## Calculated ionisation energy, minimum direct gap and electron affinity of films with (010) faces

Set: 9 films with (010) faces. Quantities: ionisation energy, minimum direct gap and electron affinity. Source: revPBE calculations in SIESTA. The input structures had been relaxed with PBE first.

```json
[
  {"crystal": "Cs2CuAgO2(010)", "crystal structure": "C2/m", "film": "8.9 Å", "ionisation energy (eV)": 2.09, "minimum direct gap (eV)": 1.1, "electron affinity (eV)": 1.00},
  {"crystal": "YSc2N3(010)", "crystal structure": "Immm", "film": "4.7 Å", "ionisation energy (eV)": 2.69, "minimum direct gap (eV)": 0.5, "electron affinity (eV)": 2.15},
  {"crystal": "BaAl2Si2(010)", "crystal structure": "Pnma", "film": "4.3 Å", "ionisation energy (eV)": 3.16, "minimum direct gap (eV)": 0.5, "electron affinity (eV)": 2.67},
  {"crystal": "HfO2(010)", "crystal structure": "P2_1/c", "film": "5.2 Å", "ionisation energy (eV)": 3.56, "minimum direct gap (eV)": 2.3, "electron affinity (eV)": 1.26},
  {"crystal": "Mg2CdO3(010)", "crystal structure": "Immm", "film": "4.5 Å", "ionisation energy (eV)": 4.78, "minimum direct gap (eV)": 1.8, "electron affinity (eV)": 2.98},
  {"crystal": "Ti2SiTe6(010)", "crystal structure": "C2/m", "film": "3.6 Å", "ionisation energy (eV)": 4.91, "minimum direct gap (eV)": 0.5, "electron affinity (eV)": 4.43},
  {"crystal": "Ga3AsP2(010)", "crystal structure": "Imm2", "film": "5.9 Å", "ionisation energy (eV)": 4.99, "minimum direct gap (eV)": 1.0, "electron affinity (eV)": 4.65},
  {"crystal": "BaAu2PbO4(010)", "crystal structure": "C2/m", "film": "3.8 Å", "ionisation energy (eV)": 5.05, "minimum direct gap (eV)": 0.6, "electron affinity (eV)": 4.43},
  {"crystal": "Ta2O5(010)", "crystal structure": "Pmmn", "film": "6.6 Å", "ionisation energy (eV)": 5.31, "minimum direct gap (eV)": 2.9, "electron affinity (eV)": 3.49}
]
```

Of all entries, Ta2O5(010) shows the highest ionisation energy, 5.31 eV. At the other end is Cs2CuAgO2(010), with 2.09 eV. A higher ionisation energy usually goes with a larger electron affinity in this table. The trend fails for Ta2O5(010) against Ga3AsP2(010). Ionisation energy: 5.31 eV and 4.99 eV. Electron affinity: 3.49 eV and 4.65 eV. The electron affinity of Ta2O5(010) is smaller despite the higher ionisation energy.